Below are 6 films that contain hafnium with their mean nearest-neighbour distance, density of states near the Fermi level and surface energy. Each value was computed in Quantum ESPRESSO at the PBE level.

| crystal | crystal structure | film | mean nearest-neighbour distance (Å) | DOS within 0.2 eV of the Fermi level (states/eV per atom) | surface energy (J/m²) |
|---|---|---|---|---|---|
| ZrHf4N5(010) | Immm | 9.1 Å | 2.2012 | 0.4 | 1.51 |
| HfCoSi(110) | half-Heusler | 4.1 Å | 2.3006 | 0.9 | 1.78 |
| Hf2Ga(101) | I4/mcm | 8.3 Å | 2.7729 | 1.0 | 1.81 |
| HfC(001) | rock salt | 4.6 Å | 2.2132 | 0.1 | 1.83 |
| HfTiN(100) | Pmn2_1 | 6.3 Å | 2.0398 | 1.0 | 2.37 |
| ZrHfC2(11-20) | R-3m | 5.0 Å | 2.2748 | 0.5 | 3.49 |

Sorting by density of states near the Fermi level does not sort the mean nearest-neighbour distance in any clear way.